**Minimum direct gap and ionisation energy for a set of films with (11-20) faces**

The following values of minimum direct gap and ionisation energy were computed for 16 films with (11-20) faces. All calculations were performed with PBE+D3(BJ) in CP2K. The crystal structures had been relaxed with PBEsol before these calculations were made.

```
crystal           crystal structure   film  minimum direct gap (eV)  ionisation energy (eV)
LaZnAgAs2(11-20)               P3m1  6.4 Å                     0.51                     3.8
Si2GeC(11-20)                  P3m1  3.4 Å                     0.61                     4.9
GaCuO2(11-20)              P6_3/mmc  5.9 Å                     0.68                     4.8
In5Sb2As3(11-20)                R3m  8.9 Å                     0.79                     4.7
In5SbAs3P(11-20)                R3m  8.7 Å                     0.90                     4.9
GaIn2As3(11-20)                P3m1  8.4 Å                     1.00                     4.8
Zn3CdO4(11-20)                 P3m1  8.2 Å                     1.02                     5.9
Hg2SeS(11-20)                  P3m1  6.4 Å                     1.29                     5.6
ZnCdHgTe3(11-20)               P3m1  9.0 Å                     1.42                     5.1
Mg2AsI(11-20)                   R3m  8.8 Å                     1.53                     5.2
MgZnO2(11-20)                  P3m1  4.9 Å                     2.22                     5.6
AlGaO3(11-20)                   R3c  9.8 Å                     2.26                     7.2
GaAlN2(11-20)                  P3m1  6.3 Å                     2.33                     5.9
AlBN2(11-20)                   P3m1  7.1 Å                     2.46                     4.9
Al2PN(11-20)                    R3m  3.4 Å                     2.85                     6.1
ZnS(11-20)                 wurtzite  5.7 Å                     2.87                     6.2
```

A tendency can be seen in the table: where the ionisation energy is higher, the minimum direct gap is usually larger too. Exceptions do occur. For Zn3CdO4(11-20), an ionisation energy of 5.9 eV is found together with a minimum direct gap of 1.02 eV, and for AlBN2(11-20), an ionisation energy of 4.9 eV together with a minimum direct gap of 2.46 eV. Thus Zn3CdO4(11-20) has the higher ionisation energy, but its minimum direct gap is smaller.

The table may be divided into the 4 crystals that contain aluminium and the others. The mean minimum direct gap is 2.48 eV in the first group and 1.24 eV in the second. The minimum direct gap ranges from 0.51 eV for LaZnAgAs2(11-20) to 2.87 eV for ZnS(11-20).